## Crystals of space group Pmm2: maximum atomic spin moment and formation energy

The values below are calculated with PBEsol in GPAW and cover the maximum atomic spin moment and formation energy of 13 crystals of space group Pmm2. The calculations do not produce the mean atomic mass, which follows from the chemical formula.

```
crystal       max. spin moment of an atom (μB)  mean atomic mass (u)  formation energy (eV/atom)
Al8Co3Ni2Cu3                              0.43                 43.79                      -0.479
KVSeO                                     1.76                 46.25                      -1.242
MnPdS2                                    3.42                 56.37                      -0.340
FeCo6Pd                                   2.59                 64.48                       0.055
Co6NiPd                                   1.73                 64.84                       0.040
MnCoNiPd                                  3.23                 69.75                       0.047
CoCuAg2                                   1.62                 84.55                       0.329
MnFeCoPt                                  2.61                 91.20                      -0.090
CoNi2Cu6Pt3                               1.62                 95.24                      -0.034
NbMnNiIr                                  2.50                 99.69                      -0.214
Fe2PdPt                                   2.94                103.30                      -0.109
MnFe2Pd4Pt5                               3.69                130.64                      -0.181
CeAuBiSb                                  0.46                166.96                      -0.641
```

Of all crystals listed, CoCuAg2 shows the highest formation energy, at 0.329 eV/atom, while KVSeO shows the lowest, at -1.242 eV/atom. No consistent trend links the maximum atomic spin moment to the formation energy among the crystals listed. Separating the 7 crystals that contain cobalt from the rest gives mean values of formation energy of -0.019 eV/atom and -0.455 eV/atom, respectively.